### Table of density, formation energy and mean nearest-neighbour distance for crystals that contain carbon

Using UPET with PET-OMat-S, we calculated the density, formation energy and mean nearest-neighbour distance of 7 crystals that contain carbon. The table summarises these values.

| crystal | density (g/cm³) | formation energy (eV/atom) | mean nearest-neighbour distance (Å) |
|---|---|---|---|
| Ta4Mo2SiCN4 (Imm2) | 11.26 | −0.4932 | 2.0869 |
| TaVC2 (Imm2) | 10.14 | −0.2120 | 2.1631 |
| MgNbOs2C4 (P4mm) | 9.41 | 0.5022 | 1.7548 |
| TiTaVC2 (R3m) | 8.59 | −0.6120 | 2.1168 |
| Nb2VCN2 (I4/mmm) | 7.19 | −0.8008 | 2.1138 |
| VBC (P-6m2) | 5.28 | −0.1701 | 1.8570 |
| TiSi5C6 (P31m) | 3.29 | −0.1767 | 1.9011 |

There is a general tendency for the mean nearest-neighbour distance to be smaller in crystals whose formation energy is higher. An exception appears with TaVC2 and Nb2VCN2. The mean nearest-neighbour distance of TaVC2 is larger (2.1631 Å, against 2.1138 Å for Nb2VCN2), even though TaVC2 has the higher formation energy (−0.2120 eV/atom, against −0.8008 eV/atom). The formation energy ranges from −0.8008 eV/atom for Nb2VCN2 up to 0.5022 eV/atom for MgNbOs2C4. The mean formation energy is −0.4487 eV/atom among the 4 crystals that contain vanadium and −0.0559 eV/atom among the rest. It is worth remembering that not all crystals considered here are known to be makeable. Calculations of this kind cannot settle that, and some exist only on paper.